### Calculated densities for crystals of space group P3m1

In this section we look at 12 crystals of space group P3m1, whose densities were calculated with LDA in GPAW and are given in the table below. The column for the mean atomic mass requires no calculation, as it is given by the formula of each crystal.

```json
[
  {"crystal": "Al3NiIrRu", "mean atomic mass (u)": 72.15, "density (g/cm³)": 9.6},
  {"crystal": "CoCuPdSn", "mean atomic mass (u)": 86.90, "density (g/cm³)": 9.4},
  {"crystal": "HfPI", "mean atomic mass (u)": 112.12, "density (g/cm³)": 7.4},
  {"crystal": "HgPbSeS", "mean atomic mass (u)": 129.71, "density (g/cm³)": 7.0},
  {"crystal": "Cd5HgTe6", "mean atomic mass (u)": 127.35, "density (g/cm³)": 6.5},
  {"crystal": "Zn2SeS", "mean atomic mass (u)": 60.45, "density (g/cm³)": 5.0},
  {"crystal": "Al3Ga3Sb5As", "mean atomic mass (u)": 81.15, "density (g/cm³)": 5.0},
  {"crystal": "MgZnO2", "mean atomic mass (u)": 30.42, "density (g/cm³)": 4.5},
  {"crystal": "MgZnSe2", "mean atomic mass (u)": 61.91, "density (g/cm³)": 4.4},
  {"crystal": "AlGa2InP4", "mean atomic mass (u)": 50.64, "density (g/cm³)": 4.0},
  {"crystal": "Al2SbP", "mean atomic mass (u)": 51.67, "density (g/cm³)": 3.6},
  {"crystal": "Mg2SeS", "mean atomic mass (u)": 39.91, "density (g/cm³)": 2.8}
]
```

We can see a general tendency here: where the mean atomic mass is higher, the density is mostly higher as well. The tendency does not hold for Cd5HgTe6 and Al3NiIrRu. With a higher mean atomic mass (127.35 u against 72.15 u), Cd5HgTe6 still has a lower density (6.5 g/cm³ against 9.6 g/cm³). Density is the mean atomic mass over the volume per atom, so the heavier atoms of Cd5HgTe6 are outweighed by the space they fill. Each takes up 32.7 Å³, against 12.5 Å³ in Al3NiIrRu, and this is why Cd5HgTe6 is the less dense crystal. Splitting the table into the 3 crystals that contain magnesium and those that do not, we find mean values of the density of 3.9 g/cm³ and 6.4 g/cm³ respectively.